### Films that contain titanium compared by band gap, surface energy and electron affinity

This table contains calculated values of band gap, surface energy and electron affinity for 6 films that contain titanium. All calculations were done in GPAW 26.7.0 using PBE.

```
crystal         crystal structure    film  band gap (eV)  surface energy (J/m²)  electron affinity (eV)
TiO2(001)                    Pbcn   4.9 Å          2.531                   0.83                    4.46
TiC(110)              zinc blende   6.7 Å          0.354                   1.88                    3.40
ZrTiO4(100)                 I-4m2   3.9 Å          3.570                   0.56                    3.61
TiSiC2(10-10)              P6_3mc  11.1 Å          0.246                   1.74                    2.96
HfTiO4(110)              I4_1/amd   7.2 Å          3.035                   0.87                    4.47
Sr2TiSnO6(100)               I4/m   5.6 Å          2.940                   0.80                    2.46
```

Of all crystals in the table, ZrTiO4(100) has the largest band gap, at 3.570 eV. TiSiC2(10-10) has the smallest, at 0.246 eV. A higher surface energy usually goes together with a smaller band gap in this table. The trend is broken by TiC(110) and TiSiC2(10-10). With 1.88 J/m², TiC(110) has a higher surface energy than TiSiC2(10-10) with 1.74 J/m², but the band gap of TiC(110) (0.354 eV) is larger than that of TiSiC2(10-10) (0.246 eV).